With SevenNet-0+D3(BJ) in SevenNet, we calculate the mean nearest-neighbour distance, transverse speed of sound and minimum optical phonon frequency of 15 crystals of space group C2/m and list them below. The mean atomic mass does not come from the calculations. It follows from the formula.

```
crystal    mean nearest-neighbour distance (Å)  mean atomic mass (u)  transverse speed of sound (km/s)  min. optical phonon at Γ (cm⁻¹)
Ba2LaNbO6                               2.1994                    60                              2.53                            60.74
HfNbO4                                  1.9770                    56                              2.46                            81.78
LiLa4GaO8                               2.1317                    54                              2.96                            29.81
HfSiSn2O8                               1.9124                    48                              3.72                            96.06
Sr2ZnTeO6                               2.0723                    46                              2.44                            57.83
ScInCu2O4                               1.9189                    44                              2.34                            56.81
Zr2HfSiO8                               1.9238                    43                              3.78                            66.83
AlInCu2O4                               1.9007                    42                              2.81                            99.61
ScInO3                                  2.0590                    42                              2.55                            50.22
HfSiGe2O8                               1.8569                    40                              4.24                            96.64
Nb4Cu2O11                               1.8990                    40                              1.73                            35.22
ScAlCu2O4                               1.8800                    33                              3.36                            95.96
ScGaO3                                  1.8974                    33                              3.62                            87.85
ScAlO3                                  1.8330                    24                              4.46                            99.64
MgSiO3                                  1.7037                    20                              4.96                           142.82
```

Where the minimum optical phonon frequency is higher, the transverse speed of sound tends to be higher too. AlInCu2O4 and Zr2HfSiO8 break the tendency. The minimum optical phonon frequency is higher for AlInCu2O4 (99.61 cm⁻¹, against 66.83 cm⁻¹), while the transverse speed of sound is lower for AlInCu2O4 (2.81 km/s, against 3.78 km/s). With a minimum optical phonon frequency of 99.61 cm⁻¹ for AlInCu2O4 and 99.64 cm⁻¹ for ScAlO3, the two are close. Their transverse speed of sound is not: 2.81 km/s and 4.46 km/s.